**Results for sheets that contain sulfur: minimum direct gap and ionisation energy**

Below, the minimum direct gap and ionisation energy are listed for 10 sheets that contain sulfur. These values were obtained from calculations with LDA in Quantum ESPRESSO. Before these calculations, the structures were relaxed with PBE+D3(BJ).

\begin{tabular}{lrrr}
\hline
crystal & form & minimum direct gap (eV) & ionisation energy (eV) \\
\hline
PtS2 & single layer & 1.839 & 6.561 \\
HfTiS4 & 3 layers & 0.195 & 6.183 \\
MoS2 & single layer & 1.782 & 6.167 \\
Bi2Se2S & 2 layers & 0.484 & 5.859 \\
ZrHf3Se4S4 & 2 layers & 0.538 & 5.956 \\
GaS & 2 layers & 1.954 & 6.178 \\
WS2 & parallel, S over S & 1.889 & 5.755 \\
InS & parallel, S over S & 1.382 & 6.379 \\
SnS2 & parallel, S over a deeper S & 1.551 & 6.895 \\
Sb2S2IBr & 2 layers & 1.544 & 5.865 \\
\hline
\end{tabular}

Within this table, the ionisation energy gives no clear indication of the minimum direct gap. A clear difference in minimum direct gap (0.484 eV against 1.544 eV) is found between Bi2Se2S and Sb2S2IBr, even though their ionisation energies (5.859 eV and 5.865 eV) are close.